This table gives the density of states near the Fermi level and work function of 13 films that contain silicon, as obtained from optB86b-vdW calculations carried out in VASP. We did not relax the structures again. They had already been relaxed with r2SCAN.

```
crystal	crystal structure	film	DOS within 0.2 eV of the Fermi level (states/eV per atom)	work function (eV)
WSiGe(100)	I4mm	6.5 Å	0.74	5.02
CoIrSiGe(001)	P2_1	14.1 Å	0.65	4.89
CoPtSiGe(100)	Pmn2_1	3.5 Å	0.63	4.81
HfSi(001)	Pnma	10.4 Å	0.63	4.21
HfTiSi2(010)	P2_1/m	7.4 Å	0.60	3.96
CoSi2(111)	fluorite	12.3 Å	0.52	5.15
TiTaSi4(100)	Amm2	8.8 Å	0.49	4.74
Nb2MoSi6(001)	C222	19.6 Å	0.49	4.09
ThCoSi3(100)	I4mm	12.4 Å	0.42	4.08
PdPtSiGe(100)	Pmn2_1	7.2 Å	0.40	4.83
PtIrSiGe(100)	Pmn2_1	10.8 Å	0.37	5.01
Co2PdSi6(10-10)	P-3m1	13.1 Å	0.36	5.03
NiSi(100)	Pmmn	17.7 Å	0.31	4.97
```

At the two ends of the range in density of states near the Fermi level are WSiGe(100), with 0.74 states/eV per atom, and NiSi(100), with 0.31 states/eV per atom. We find no clear connection between the work function and the density of states near the Fermi level for these crystals. The work function hardly distinguishes WSiGe(100) (5.02 eV) from Co2PdSi6(10-10) (5.03 eV), but the density of states near the Fermi level does: 0.74 states/eV per atom against 0.36 states/eV per atom.